For 14 crystals that contain silicon, the Fermi velocity and volume per atom were calculated with PBE using Quantum ESPRESSO. The results are collected in the following table. Unlike the other columns, the mean atomic mass is derived from the formula alone and was not calculated.

```
crystal   structure  mean Fermi velocity (×10⁵ m/s)  volume per atom (Å³)  mean atomic mass (u)
NiSi      CsCl type                            6.86                  11.4                  43.4
NiSi           Pmmn                            5.67                  11.7                  43.4
CoNiSiGe       Pmm2                            3.15                  12.3                  54.6
CoRuSi2        P4mm                            2.72                  12.4                  54.0
NiSi2        I4/mmm                            6.28                  12.9                  38.3
TaNi2Si        P4mm                            3.54                  12.9                  81.6
VSi            Amm2                            4.42                  13.2                  39.5
NbWSiC          R3m                            3.93                  13.7                  79.2
NbSi2        I4/mmm                            6.75                  14.8                  49.7
Si3C           P3m1                            4.87                  14.9                  24.1
Al2Si     CdI2 type                           13.67                  15.7                  27.3
SiTeH2       P4/mmm                            8.97                  16.0                  39.4
ZrTiSi2        Pmmm                            4.41                  16.3                  48.8
ZrSiGeC         R3m                            4.87                  18.9                  51.0
```

In this table, the volume per atom shows no clear dependence on the Fermi velocity. At the two ends of the range in volume per atom are NiSi (CsCl type), with 11.4 Å³, and ZrSiGeC, with 18.9 Å³. Calculations with PBE commonly produce slightly enlarged volumes and, as a consequence, slightly low densities.